### Young's modulus and transverse speed of sound: calculated values for crystals of three elements

Below are the Young's modulus and transverse speed of sound of 15 crystals of three elements. Each value was computed with PBEsol+D3(BJ) in VASP.

```
crystal   structure  Young's modulus (GPa)  transverse speed of sound (km/s)
ZnBeS2        P-4m2                 120.60                              3.64
Sr3BiAs       Pm-3m                  55.30                              2.15
Al4AsP3       P-43m                 113.29                              3.98
Sr3BiP        Pm-3m                  61.52                              2.32
CuInS2        P-4m2                  68.88                              2.25
InCuSe2       P-4m2                  58.82                              1.90
Al4As3P       P-43m                 105.27                              3.44
Ga4SbAs3      P-43m                 101.58                              2.69
ZnCd3Se4      P-43m                  46.29                              1.71
In4SbAs3      P-43m                  61.40                              2.01
Sr3BiN        Pm-3m                 102.08                              2.68
Al4SbAs3      P-43m                  92.87                              3.02
Al4As3P        Amm2                 105.27                              3.44
ZnCd3S4       P-43m                  54.47                              2.02
ZnCd3Te4      P-43m                  42.63                              1.61
```

The transverse speed of sound is highest for Al4AsP3 (3.98 km/s) and lowest for ZnCd3Te4 (1.61 km/s). Sorted by transverse speed of sound, the crystals fall roughly into the same order by Young's modulus. A higher transverse speed of sound usually comes with a higher Young's modulus. The tendency does not hold for Sr3BiAs and In4SbAs3. The transverse speed of sound of Sr3BiAs, 2.15 km/s, is higher than that of In4SbAs3, 2.01 km/s, but its Young's modulus, 55.30 GPa, is lower than the 61.40 GPa of In4SbAs3. In the series Sr3BiN 2.68 km/s, Sr3BiP 2.32 km/s, Sr3BiAs 2.15 km/s, one element is replaced at each step by the next element down its group, and the transverse speed of sound decreases every time.